Calculated band gap and effective electron mass of crystals that contain selenium

The table lists the band gap and effective electron mass of 6 crystals that contain selenium, calculated with optB88-vdW in SIESTA. The crystal structures were relaxed beforehand with rev-vdW-DF2. The mean atomic mass is not a calculated result but follows from the chemical formula.

| crystal | mean atomic mass (u) | band gap (eV) | electron mass (mₑ) |
|---|---|---|---|
| Ge4Se3S (Pmc2_1) | 70 | 0.839 | 0.250 |
| Sc2Ge2Se5 (P-3m1) | 70 | 0.958 | 0.280 |
| W4Te7Se (P3m1) | 142 | 0.535 | 0.540 |
| Sc3BiTe4Se2 (R3m) | 101 | 0.386 | 0.741 |
| WMo3Te2Se6 (P3m1) | 100 | 0.662 | 0.810 |
| Mo4Te7Se (P3m1) | 113 | 0.399 | 0.848 |

Crystals with a larger band gap tend to have a smaller effective electron mass. Compared with Ge4Se3S, Sc2Ge2Se5 has a larger band gap, 0.958 eV against 0.839 eV, and nevertheless a larger effective electron mass, 0.280 mₑ against 0.250 mₑ. The effective electron mass spans from 0.250 mₑ for Ge4Se3S to 0.848 mₑ for Mo4Te7Se.